### Lattice parameter a, isotopically pure lattice thermal conductivity at 300 K and entropy at 298 K across crystals with the antifluorite structure

Calculations with PBEsol in VASP supplied the lattice parameter a, isotopically pure lattice thermal conductivity at 300 K and entropy at 298 K for the 12 crystals with the antifluorite structure listed here. The column for mean atomic mass stands apart from the others, since it is obtained from the formula alone.

```
crystal	a (Å)	mean atomic mass (u)	lattice thermal conductivity at 300 K, single isotopes (W/(m K))	entropy at 298 K (J/(K·mol of atoms))
Rb2Se	7.956	83.3	2	52.0
Rb2S	7.679	67.7	3	47.2
K2Se	7.619	52.4	3	44.4
K2Pt	7.486	91.1	2	49.9
K2S	7.343	36.8	4	39.5
Ca2Si	7.097	36.1	8	31.9
Li2Te	6.447	47.2	9	29.6
K2O	6.347	31.4	3	34.4
Li2S	5.655	15.3	14	19.7
Na2O	5.529	20.7	8	25.0
Li2O	4.586	10.0	22	12.1
Be2C	4.316	10.0	113	6.3
```

The table points to an inverse tendency: the isotopically pure lattice thermal conductivity at 300 K mostly declines as the entropy at 298 K grows. One departure from the rule concerns K2S and K2O. Although K2S has the higher entropy at 298 K (39.5 J/(K·mol of atoms), compared with 34.4 J/(K·mol of atoms)), its isotopically pure lattice thermal conductivity at 300 K of 4 W/(m K) is higher than the 3 W/(m K) of K2O.

For the 3 members of the table that contain lithium, the mean entropy at 298 K comes to 20.5 J/(K·mol of atoms). The other crystals reach a mean of 36.7 J/(K·mol of atoms). Among these crystals, Rb2Se has the highest entropy at 298 K, at 52.0 J/(K·mol of atoms), and Be2C the lowest, at 6.3 J/(K·mol of atoms). The sequence K2O 34.4 J/(K·mol of atoms), K2S 39.5 J/(K·mol of atoms), K2Se 44.4 J/(K·mol of atoms) exchanges one element for the next one down its group, and the entropy at 298 K increases steadily along the way.